Below you'll find mean nearest-neighbour distance, effective electron mass, band gap and formation energy for 7 crystals that contain tantalum. These are calculated values. I used VASP with PBEsol.

| crystal | mean nearest-neighbour distance (Å) | electron mass (mₑ) | band gap (eV) | formation energy (eV/atom) |
|---|---|---|---|---|
| KNa2TaNb2O9 (Pm) | 2.059 | 0.4 | 1.88 | -2.6476 |
| TaBi2PO8 (P2/c) | 1.808 | 0.8 | 3.76 | -2.0801 |
| TaBi2SbO8 (Cm) | 2.019 | 1.0 | 2.55 | -1.8755 |
| TaBiSb2O10 (Amm2) | 1.918 | 0.5 | 0.86 | -1.4347 |
| TaInO4 (Cmmm) | 2.006 | 0.6 | 2.44 | -2.3958 |
| Sr2LaTaO6 (Pmm2) | 2.095 | 0.5 | 2.39 | -3.0351 |
| TaSbO4 (Cmmm) | 2.030 | 0.4 | 0.76 | -2.1253 |

Crystals with a larger band gap mostly have a larger effective electron mass as well. It's a tendency, not a rule. Compare KNa2TaNb2O9 with TaBiSb2O10. KNa2TaNb2O9 has a larger band gap (1.88 eV against 0.86 eV). Its effective electron mass, though, is smaller: 0.4 mₑ against 0.5 mₑ. I split the table. The 3 crystals that contain bismuth average 0.8 mₑ in effective electron mass. The remaining ones average 0.5 mₑ.